**Young's modulus, formation energy and Poisson's ratio for crystals that contain cobalt**

Below are the Young's modulus, formation energy and Poisson's ratio of 9 crystals that contain cobalt. These were computed, not measured. We used PET-OMat-S as run in UPET.

| crystal | structure | Young's modulus (GPa) | formation energy (eV/atom) | Poisson's ratio |
|---|---|---|---|---|
| CoAg3 | Cu3Au type | 70.50 | 0.35 | 0.376 |
| FeCoNiCu | Pmn2_1 | 176.28 | 0.07 | 0.300 |
| Co6WMo | P4/mmm | 318.38 | -0.03 | 0.285 |
| GaCo3N | Pm-3m | 219.40 | -0.17 | 0.305 |
| Li6CoAs2 | P-62m | 44.01 | -0.25 | 0.315 |
| CoPdSiGe | Pmm2 | 137.63 | -0.29 | 0.353 |
| CoNi2PtGe4 | Pm | 136.27 | -0.32 | 0.335 |
| CoNi2PtSi2Ge2 | Pm | 169.43 | -0.40 | 0.319 |
| Ti4FeCo3 | Im-3m | 172.06 | -0.40 | 0.319 |

The 3 crystals that contain germanium had a mean formation energy of -0.34 eV/atom. The others averaged -0.07 eV/atom. Knowing the formation energy did not help to predict the Poisson's ratio here. The two were not clearly related.